Listed here are the Poisson's ratio and minimum optical phonon frequency of 21 crystals that contain arsenic. Each value was computed with GFN1-xTB in tblite 0.8.0.

| crystal | structure | Poisson's ratio | min. optical phonon at Γ (cm⁻¹) |
|---|---|---|---|
| B6AsN5 | Cm | 0.185 | 200.18 |
| AlGa4As5 | I-4 | 0.279 | 72.93 |
| Al4AsP3 | Amm2 | 0.281 | 68.91 |
| Al3Ga3As5N | Pmm2 | 0.312 | 39.14 |
| Al8As7P | Pmm2 | 0.316 | 43.71 |
| Al6GaAs6N | Cm | 0.306 | 46.69 |
| GaIn3AsN3 | Amm2 | 0.349 | 39.58 |
| In4As3P | Pmm2 | 0.376 | 12.57 |
| AlGa5As4P2 | Pmm2 | 0.272 | 47.95 |
| In4As2PN | I-4 | 0.364 | 26.10 |
| Al4GaAs5 | Cm | 0.309 | 55.03 |
| Ga2In3As4P | R3m | 0.370 | 11.45 |
| Al3Ga4As7 | C2 | 0.295 | 61.44 |
| In4As3P | I-42m | 0.368 | 18.84 |
| Ga5SbAs4 | Imm2 | 0.286 | 35.00 |
| Al2GaAs2P | Cm | 0.287 | 66.11 |
| Al4Ga4As3P5 | Cm | 0.273 | 54.02 |
| Al3BAs2P2 | P3m1 | 0.304 | 49.92 |
| Al5AsP3N | Imm2 | 0.294 | 62.26 |
| Al7AsP6 | R3m | 0.275 | 43.64 |
| AlGa3TlAs5 | R3m | 0.303 | 21.28 |

Of these crystals, In4As3P (Pmm2) has the highest Poisson's ratio, at 0.376. B6AsN5 has the lowest Poisson's ratio, at 0.185. A higher minimum optical phonon frequency goes with a lower Poisson's ratio in most cases here.

Compare Al4GaAs5 and Ga5SbAs4. The minimum optical phonon frequency is higher for Al4GaAs5 (55.03 cm⁻¹) than for Ga5SbAs4 (35.00 cm⁻¹). The Poisson's ratio is higher for Al4GaAs5 (0.309) than for Ga5SbAs4 (0.286). Al3Ga4As7 and Al7AsP6 likewise do not follow the tendency. With 61.44 cm⁻¹, the minimum optical phonon frequency of Al3Ga4As7 is higher than the 43.64 cm⁻¹ of Al7AsP6. Its Poisson's ratio of 0.295 is nonetheless higher than 0.275. The table can be split by whether the crystals contain indium. The 5 that do have a mean Poisson's ratio of 0.365. The others have a mean of 0.286.